We calculated the substitution energy, distance to the site's neighbours and change in volume per atom of 12 sodium-doped crystals that contain oxygen. The method was r2SCAN, and the runs were done in the unnamed code.

| crystal | crystal structure | defect | substitution energy (eV) | mean distance to neighbours (Å) | change in volume (%) |
|---|---|---|---|---|---|
| MgO2 | Pa-3 | Na-doped, cell of 48 atoms | 4.37 | 2.2562 | 1.6 |
| CaRuO3 | P6_322 | Na-doped, cell of 30 atoms | 3.51 | 2.4079 | 0.1 |
| SiO2 | P4_2/mnm | Na-doped, cell of 48 atoms | 11.61 | 2.0317 | 3.0 |
| CaMoO4 | I4_1/a | Na-doped, cell of 48 atoms | 5.87 | 2.5055 | 0.2 |
| SrSiO3 | cubic perovskite | Na-doped, cell of 40 atoms | 4.35 | 2.5708 | −1.1 |
| Ta2O5 | C2/c | Na-doped, cell of 28 atoms | 13.37 | 2.2471 | 3.9 |
| BaTiO3 | R3m | Na-doped, cell of 45 atoms | 5.11 | 2.8387 | −1.2 |
| ZrO2 | P2_1/c | Na-doped, cell of 24 atoms | 12.13 | 2.3274 | 1.8 |
| Li7TaO6 | R3 | Na-doped, cell of 28 atoms | 1.38 | 2.1886 | 3.5 |
| TaNO | C2/m | Na-doped, cell of 48 atoms | 7.18 | 2.5244 | 3.5 |
| RuO2 | P4_2/mnm | Na-doped, cell of 24 atoms | 0.20 | 2.1912 | 2.5 |
| Sr6TaO8 | Fm-3m | Na-doped, cell of 30 atoms | 0.07 | 2.6040 | −2.0 |

Na-doped BaTiO3 has the largest distance to the site's neighbours here, 2.8387 Å. Na-doped SiO2 has the smallest, 2.0317 Å. The distance to the site's neighbours and the change in volume per atom tend to go opposite ways. A larger distance to the site's neighbours usually comes with a smaller change in volume per atom. There can be exceptions. Compare Na-doped TaNO with Na-doped MgO2. The distance to the site's neighbours is 2.5244 Å for Na-doped TaNO and 2.2562 Å for Na-doped MgO2. The change in volume per atom is 3.5 % for Na-doped TaNO and 1.6 % for Na-doped MgO2. So here the trend breaks, since the change in volume per atom of Na-doped TaNO is larger. Compare Na-doped CaMoO4 and Na-doped TaNO. Their distance to the site's neighbours is nearly the same, 2.5055 Å and 2.5244 Å. Their change in volume per atom is clearly different, 0.2 % and 3.5 %. The defects carry no charge. Their energies are given for exchange of atoms with the pure elements.